# Table of Young's modulus and formation energy for crystals of three elements

The table lists the Young's modulus and formation energy of 11 crystals of three elements, calculated with PET-OMAD-S in UPET.

| crystal | structure | Young's modulus (GPa) | formation energy (eV/atom) |
|---|---|---|---|
| GaCd3N | Pm-3m | 42.03 | 0.45 |
| Ge4SnPb | I-4m2 | 56.95 | 0.13 |
| Re2SiGe | P2_1 | 258.07 | -0.14 |
| TiSn5N8 | F-43m | 254.38 | -0.16 |
| Ga3AsP2 | Imm2 | 106.51 | -0.37 |
| SrYPb6 | Fm-3m | 45.59 | -0.37 |
| Pb3SeS2 | Cmmm | 62.74 | -0.54 |
| NbMo3N4 | C2/m | 509.28 | -0.77 |
| Ti3Ru4Si | Im-3m | 324.82 | -0.82 |
| HfTa2C3 | Immm | 408.21 | -0.84 |
| Zr2HfN3 | Cm | 361.34 | -1.93 |

The highest formation energy in the table belongs to GaCd3N, 0.45 eV/atom, the lowest to Zr2HfN3, -1.93 eV/atom. As a rule, where the formation energy is higher, the Young's modulus is lower.

One exception is Re2SiGe. Its formation energy is higher than that of Pb3SeS2, -0.14 eV/atom against -0.54 eV/atom, but its Young's modulus is higher, 258.07 GPa against 62.74 GPa. One more counterexample is given by NbMo3N4 and Zr2HfN3. The formation energy of NbMo3N4, -0.77 eV/atom, is higher than the -1.93 eV/atom of Zr2HfN3, yet the Young's modulus of NbMo3N4, 509.28 GPa, is higher than the 361.34 GPa of Zr2HfN3.